## Table of volume per atom and density for crystals of three elements

The volume per atom and density of 17 crystals of three elements were calculated with LDA, using SIESTA, and are collected in the table. The mean atomic mass is not a calculated result. It follows from the formula.

| crystal | mean atomic mass (u) | volume per atom (Å³) | density (g/cm³) |
|---|---|---|---|
| Ag5Bi3Sb4 (Pmm2) | 137.78 | 23.93 | 9.559 |
| GaPbTe (R-3m) | 134.84 | 30.69 | 7.295 |
| NaTlI2 (P4/mmm) | 120.29 | 32.16 | 6.212 |
| PdIrGe2 (P2_1) | 110.97 | 14.68 | 12.550 |
| Ga4BiSb3 (P-43m) | 106.64 | 28.86 | 6.137 |
| MgHgSe2 (P3m1) | 95.71 | 27.40 | 5.800 |
| In4As3P (R3m) | 89.38 | 27.17 | 5.462 |
| NiPtSi2 (Pmc2_1) | 77.49 | 13.11 | 9.811 |
| Zr2PC (P4/mmm) | 56.36 | 15.20 | 6.155 |
| AlBAs2 (P-3m1) | 46.91 | 17.60 | 4.426 |
| ZnAgF3 (cubic perovskite) | 46.05 | 12.01 | 6.368 |
| WSiO4 (Pnna) | 45.99 | 12.23 | 6.246 |
| KZnP (P6_3/mmc) | 45.15 | 22.56 | 3.323 |
| ZrSiC2 (P6_3mc) | 35.83 | 13.05 | 4.558 |
| Ca2CuO3 (Immm) | 31.95 | 11.85 | 4.478 |
| Sc3AlN4 (R-3m) | 27.23 | 10.23 | 4.422 |
| Ca2SiO4 (I4/mmm) | 24.61 | 10.26 | 3.983 |

The volume per atom ranges from 10.23 Å³ for Sc3AlN4 to 32.16 Å³ for NaTlI2. The mean atomic mass and the volume per atom tend to rise together.

Compare NiPtSi2 with KZnP: the mean atomic mass is 77.49 u and 45.15 u respectively, so NiPtSi2 has the higher mean atomic mass, yet its volume per atom is smaller (13.11 Å³ against 22.56 Å³). A similar mean atomic mass need not mean a similar volume per atom: WSiO4 and KZnP have mean atomic masses of 45.99 u and 45.15 u but volumes per atom of 12.23 Å³ and 22.56 Å³. The 3 crystals that contain oxygen have a mean volume per atom of 11.45 Å³. The others average 20.62 Å³.